The table lists the minimum direct gap, effective hole mass and effective electron mass of 9 crystals that contain oxygen, calculated with mBJ in VASP 6.6.1. Structures: relaxed in advance with r2SCAN, not with the method used for these values. The mean atomic mass is given for reference. It comes from the formula, not from the calculations.

| crystal | structure | minimum direct gap (eV) | hole mass (mₑ) | electron mass (mₑ) | mean atomic mass (u) |
|---|---|---|---|---|---|
| Al3GaO6 | Cm | 5.948 | 4.211 | 0.4 | 24.7 |
| Ca2Cl2O | Cmmm | 5.071 | 2.304 | 1.2 | 33.4 |
| Zr3GeO8 | Pmmm | 2.805 | 2.677 | 0.5 | 39.5 |
| BaSr2Ti3O9 | P-3m1 | 2.966 | 1.361 | 0.8 | 40.0 |
| YScTaNbO8 | P2 | 4.637 | 2.406 | 2.7 | 44.6 |
| LaScZnO4 | I4mm | 1.750 | 0.817 | 1.1 | 44.7 |
| ZrHf2SiO8 | Cmm2 | 4.147 | 2.634 | 1.2 | 50.4 |
| PbZrO3 | I4/m | 3.522 | 1.259 | 0.5 | 69.3 |
| HfSn2Pb3O9 | Cmmm | 3.770 | 0.714 | 0.4 | 78.8 |

The effective hole mass is largest for Al3GaO6, at 4.211 mₑ, and smallest for HfSn2Pb3O9, at 0.714 mₑ. As a rule, the mean atomic mass is lower for the crystals whose effective hole mass is larger. ZrHf2SiO8 departs from the tendency relative to BaSr2Ti3O9: a larger effective hole mass (2.634 mₑ against 1.361 mₑ) with a higher mean atomic mass (50.4 u against 40.0 u).